**Calculated outward shift of the neighbours, defect formation energy and maximum gap near the Fermi level of point defects in crystals that contain gallium**

This table holds calculated outward shift of the neighbours, defect formation energy and maximum gap near the Fermi level of 17 point defects in crystals that contain gallium. Method: PBE, program: VASP.

| crystal | crystal structure | defect | mean outward shift of neighbours (Å) | defect formation energy (eV) | max. gap near the Fermi level (eV) |
|---|---|---|---|---|---|
| GaInAsP | R3m | P-on-Ga antisite, cell of 28 atoms | 0.0 | 2.23 | 0.25 |
| Al2GaN3 | P3m1 | N vacancy (site 3 of 6), cell of 47 atoms | -0.1 | 3.63 | 1.85 |
| GaAlN2 | P3m1 | Al-on-Ga antisite (site 1 of 2), cell of 32 atoms | 0.0 | -1.91 | 2.73 |
| GaInAs2 | R3m | As-on-Ga antisite, cell of 28 atoms | 0.1 | 1.61 | 0.32 |
| Al2GaBN4 | Fmm2 | Ga-on-Al antisite (site 1 of 2), cell of 32 atoms | 0.1 | 1.86 | 2.91 |
| AlGaInN3 | P3m1 | Ga-on-Al antisite (site 1 of 2), cell of 36 atoms | 0.1 | 1.73 | 0.58 |
| Ga3AlAs4 | P3m1 | Ga vacancy (site 1 of 3), cell of 31 atoms | -0.2 | 3.11 | 0.32 |
| AlGaIn2P4 | R3m | P vacancy (next to 1 Ga and 3 In), cell of 31 atoms | -0.1 | 2.21 | 0.34 |
| AlGaO3 | C2/m | Al-on-Ga antisite, cell of 30 atoms | -0.1 | -2.95 | 3.17 |
| TiGa2O5 | C2/c | O vacancy (site 3 of 3), cell of 31 atoms | 0.0 | 4.76 | 1.21 |
| MgGa4CdO8 | F-43m | O vacancy (next to 1 Cd and 3 Ga), cell of 27 atoms | -0.1 | 3.52 | 0.91 |
| AlGa2InO6 | Cm | O vacancy (next to 2 Al), cell of 29 atoms | 0.1 | 5.32 | 2.07 |
| Ga6AsP5 | Pmm2 | As-on-P antisite (site 2 of 3), cell of 24 atoms | 0.1 | 0.21 | 1.23 |
| Al3GaIn2N6 | Cm | Ga-on-Al antisite (site 3 of 3), cell of 36 atoms | 0.1 | 1.80 | 1.46 |
| AlGaCu2O4 | P-3m1 | Al vacancy, cell of 31 atoms | 0.2 | 9.16 | 0.83 |
| Al3Ga2InAs6 | Cm | In-on-Al antisite (site 3 of 3), cell of 24 atoms | 0.1 | 0.66 | 0.55 |
| GaAlP2 | Cm | Al-on-Ga antisite (site 2 of 2), cell of 32 atoms | 0.0 | -0.43 | 1.52 |

Between the maximum gap near the Fermi level and the defect formation energy of these crystals no clear connection appears.

The defects carry no charge. Atoms removed or added are exchanged with the pure elements.